Using GPAW with GLLB-SC, we computed the minimum direct gap and effective electron mass of 8 crystals that contain zirconium. The table gives the values. The structures used here had been relaxed beforehand with r2SCAN+D3(BJ). The mean atomic mass was not a result of the calculations. It follows from the formula.

```
crystal,structure,minimum direct gap (eV),electron mass (mₑ),mean atomic mass (u)
ZrSn3Se4S4,P-3m1,1.78,0.50,74
ZrSn2Se3S3,Cm,1.44,0.79,74
ZrSnSe2S2,P3m1,2.01,0.46,72
ZrPtS4,P2/m,1.49,0.45,69
ZrSeS,C2/m,1.56,0.68,67
ZrHfTiS6,R3,1.87,0.74,57
ZrS2,CdI2 type,2.68,0.72,52
ZrCl4,P2/c,6.01,2.79,47
```

There was a general trend in the table for the mean atomic mass to be lower when the minimum direct gap was larger. Comparing ZrSn3Se4S4 with ZrPtS4 gave an exception. ZrSn3Se4S4 had a larger minimum direct gap, 1.78 eV against 1.49 eV, and still a mean atomic mass that was higher, 74 u against 69 u.

The 4 crystals that contain selenium had a mean minimum direct gap of 1.70 eV, the others one of 3.01 eV. ZrCl4 came out with the largest minimum direct gap, 6.01 eV, while ZrSn2Se3S3 had the smallest minimum direct gap, 1.44 eV.